Films with (11-20) faces and their ionisation energy, band gap and electron affinity

BLYP calculations performed in SIESTA provide the ionisation energy, band gap and electron affinity of the 7 films with (11-20) faces collected here. The crystal structures used here had previously been relaxed with r2SCAN.

```
crystal	crystal structure	film	ionisation energy (eV)	band gap (eV)	electron affinity (eV)
NaCrS2(11-20)	R-3m	7.1 Å	3.76	0.2	3.6
NaYS2(11-20)	R-3m	6.0 Å	4.02	1.6	2.5
SnPb4Te3S2(11-20)	R-3m	4.4 Å	4.36	1.3	3.0
AlGa2In2Sb5(11-20)	R3m	4.5 Å	4.46	1.2	3.3
Si6GeC(11-20)	R3m	3.7 Å	4.48	0.6	3.9
GaAlAs2(11-20)	R3m	10.0 Å	4.81	1.0	3.8
NaNbO3(11-20)	R3c	5.5 Å	5.40	3.3	2.1
```

Among these crystals, NaNbO3(11-20) has the largest band gap (3.3 eV) and NaCrS2(11-20) the smallest band gap (0.2 eV). A larger electron affinity is, for most entries, accompanied by a smaller band gap. Compared with NaCrS2(11-20), Si6GeC(11-20) combines a larger electron affinity (3.9 eV versus 3.6 eV) with a larger band gap (0.6 eV versus 0.2 eV), contrary to the tendency stated above.